### Table of computed density of states near the Fermi level and work function for films with (001) faces that contain gold

This table collects the calculated density of states near the Fermi level and work function of 12 films with (001) faces that contain gold. GPAW serves for all calculations, which use PBE. Before computing these values, we optimize the structures with PBEsol.

| crystal | crystal structure | film | DOS within 0.2 eV of the Fermi level (states/eV per atom) | work function (eV) |
|---|---|---|---|---|
| Hf2Au(001) | – | 12 Å, Hf at the surface | 1.40 | 4.055 |
| ZrHfAu(001) | – | 12 Å, Zr at the surface | 1.13 | 3.991 |
| Nb3Au2(001) | – | 8 Å, Au at the surface | 1.10 | 4.731 |
| Sr4AuHgC2(001) | – | 10 Å, Hg at the surface | 1.06 | 2.807 |
| AuO2(001) | I4_1/amd | 9.5 Å | 1.00 | 5.733 |
| Sr2AuC(001) | – | 10 Å, Au at the surface | 0.95 | 2.854 |
| Sr4AuAsC2(001) | – | 10 Å, As at the surface | 0.94 | 2.705 |
| TiAu4(001) | I4/m | 7.9 Å | 0.64 | 4.429 |
| MnAu2(001) | I4/mmm | 4.3 Å | 0.37 | 4.463 |
| AuSb2(001) | Pa-3 | 10.0 Å | 0.35 | 4.152 |
| BeAu(001) | P2_13 | 9.3 Å | 0.25 | 4.218 |
| Au(001) | fcc | 22.4 Å | 0.23 | 4.681 |

Hf2Au(001) has the highest density of states near the Fermi level in the table (1.40 states/eV per atom), and Au(001) has the lowest density of states near the Fermi level (0.23 states/eV per atom). We find no clear trend linking the density of states near the Fermi level to the work function across these crystals.